### Band gap, density of states near the Fermi level and density for a set of crystals that contain titanium

The table below lists the band gap, density of states near the Fermi level and density of 17 crystals that contain titanium, all calculated with LDA in ABINIT 10.8.3.

```
crystal            band gap (eV)  DOS within 0.2 eV of the Fermi level (states/eV per atom)  density (g/cm³)
Ti3Ir (Pm-3n)               0.00                                                       1.34              9.4
ZrTiN2 (P-6m2)              0.00                                                       0.27              6.7
TiVC2 (P4/mmm)              0.00                                                       0.40              5.6
HfTi2C3 (I4/mmm)            0.00                                                       0.14              8.2
TiTaC2 (P4/mmm)             0.00                                                       0.29             10.3
TiNbC2 (P4/mmm)             0.00                                                       0.31              6.6
TiC (P6_3/mmc)              0.00                                                       0.13              4.3
Ti2Fe (I4/mcm)              0.00                                                       1.09              6.0
TiSi2 (Fddd)                0.00                                                       0.36              4.3
HfTiC2 (P4/mmm)             0.00                                                       0.15              9.6
TiTaC2 (R-3m)               0.00                                                       0.29             10.3
TiSi2 (Cmcm)                0.00                                                       0.26              4.2
TiNbMo2 (Heusler)           0.00                                                       1.02              8.9
TiAl (P4/mmm)               0.00                                                       0.90              4.1
TiAlPd2 (Heusler)           0.00                                                       0.84              8.3
Ti2TaC2N (P-3m1)            0.00                                                       0.34              8.8
TiSi2 (I4/mmm)              0.00                                                       0.77              4.2
```

Only one element differs between the members of the series TiVC2 5.6 g/cm³, TiNbC2 6.6 g/cm³, TiTaC2 (P4/mmm) 10.3 g/cm³, moving down a group, and the density increases throughout. The density of states near the Fermi level does not follow the density in any recognisable way here. With 8.9 g/cm³ and 8.8 g/cm³, TiNbMo2 and Ti2TaC2N are close in density, yet their density of states near the Fermi level is 1.02 states/eV per atom and 0.34 states/eV per atom respectively.

As is usual for LDA, the calculated band gaps here are likely to be smaller than the measured ones.